# Results for crystals that contain indium: Fermi velocity, density and density of states near the Fermi level

The table lists the Fermi velocity, density and density of states near the Fermi level of 8 crystals that contain indium, all calculated with revTPSS in VASP.

| crystal | structure | mean Fermi velocity (×10⁵ m/s) | density (g/cm³) | DOS within 0.2 eV of the Fermi level (states/eV per atom) |
|---|---|---|---|---|
| Ca3In | Fm-3m | 4.10 | 3.041 | 0.697 |
| InP | rock salt | 7.16 | 5.883 | 0.517 |
| InAs | rock salt | 8.15 | 6.939 | 0.560 |
| Li2InPt | F-43m | 9.11 | 8.660 | 0.344 |
| Li2InAu | F-43m | 10.82 | 8.156 | 0.299 |
| InAg3 | Cu3Au type | 12.55 | 10.278 | 0.286 |
| MgIn | P4/mmm | 13.03 | 5.154 | 0.389 |
| InSn | CsCl type | 13.46 | 7.471 | 0.510 |

At the top of the density range stands InAg3 with 10.278 g/cm³. At the bottom stands Ca3In with 3.041 g/cm³. The table shows a tendency for the density of states near the Fermi level to drop as the density rises. An exception appears between InAs (density 6.939 g/cm³, density of states near the Fermi level 0.560 states/eV per atom) and MgIn (density 5.154 g/cm³, density of states near the Fermi level 0.389 states/eV per atom). The density is higher for InAs, but its density of states near the Fermi level is higher.